Crystals of space group I4/mmm, calculated Debye temperature, elastic constant C13 and elastic constant C11

All values in this table were calculated with PET-OMAD-S, using UPET. It covers the Debye temperature, elastic constant C13 and elastic constant C11 of 8 crystals of space group I4/mmm.

```
crystal    elastic Debye temperature (K)  C13 (GPa)  C11 (GPa)
Pd8Mo                             334.73        177      317.5
Ta3W2C5                           473.39        174      526.6
LaNi2B2C                          405.17        110      256.0
Y2Sc2InN5                         640.86        104      331.1
TaAs2                             357.46         78      236.2
ZrCd3                             226.43         75      122.8
CaFe2As2                          411.23         59      204.8
K2Na3Cl5                          264.80          8       35.1
```

Of all entries, Y2Sc2InN5 had the highest Debye temperature (640.86 K) and ZrCd3 the lowest (226.43 K). Crystals with a higher elastic constant C11 generally had a higher Debye temperature as well. Pd8Mo and CaFe2As2 went against this trend. Pd8Mo had the higher elastic constant C11 of the two (317.5 GPa against 204.8 GPa), yet its Debye temperature was lower: 334.73 K against 411.23 K.